For 10 crystals that contain carbon, we calculated the minimum direct gap, density and volume per atom. The calculations used rev-vdW-DF2 and were carried out in VASP. Unlike the other columns, the mean atomic mass is not a calculated value. It is read off the formula. Computing a crystal's properties does not show that it can be made. Several of these crystals exist only on paper.

\begin{tabular}{lrrrr}
\hline
crystal & minimum direct gap (eV) & mean atomic mass (u) & density (g/cm³) & volume per atom (Å³) \\
\hline
SnC (zinc blende) & 0.642 & 65 & 6.7 & 16.277 \\
SnC (P-6m2) & 0.912 & 65 & 5.7 & 18.898 \\
PbC2O4 (P-1) & 2.716 & 42 & 5.3 & 13.166 \\
ZnGeCS (Pmm2) & 0.737 & 46 & 4.8 & 15.802 \\
Te2C (Cmce) & 0.547 & 89 & 4.6 & 32.268 \\
Te2C (Pbcn) & 0.719 & 89 & 4.4 & 33.274 \\
AgCNO (P2\_1/m) & 3.231 & 37 & 4.2 & 14.947 \\
Ag2C2SN2O (Pm) & 2.336 & 39 & 3.8 & 17.206 \\
TiSi3C4 (P3m1) & 1.312 & 23 & 3.4 & 11.085 \\
FeC5O5 (C2/c) & 3.496 & 18 & 2.0 & 15.139 \\
\hline
\end{tabular}

The mean atomic mass and the density mostly move together. A higher mean atomic mass usually comes with a higher density. Te2C (Pbcn) and PbC2O4 break the pattern. The mean atomic mass of Te2C (Pbcn), 89 u, is higher than the 42 u of PbC2O4. Even so, its density is lower: 4.4 g/cm³ against 5.3 g/cm³. Te2C (Pbcn) is built from heavier atoms than PbC2O4. Even so, its density is lower. Each atom in Te2C (Pbcn) has 33.274 Å³ of room, while in PbC2O4 it has only 13.166 Å³. Because density is mass per volume, the looser packing decides the outcome. A similar case involves Te2C (Cmce) and SnC (zinc blende). Here Te2C (Cmce) has the higher mean atomic mass of the two, 89 u compared with 65 u. But its density, 4.6 g/cm³, is lower than the 6.7 g/cm³ found for SnC (zinc blende). One might expect Te2C (Cmce) to be denser, since its atoms weigh more. It is not. Its atoms occupy 32.268 Å³ each, compared with 16.277 Å³ in SnC (zinc blende). That larger volume is the whole explanation. The density spans a range from 2.0 g/cm³ for FeC5O5 to 6.7 g/cm³ for SnC (zinc blende). Among the crystals, 4 contain oxygen. Their mean density is 3.8 g/cm³, compared with 4.9 g/cm³ for the others.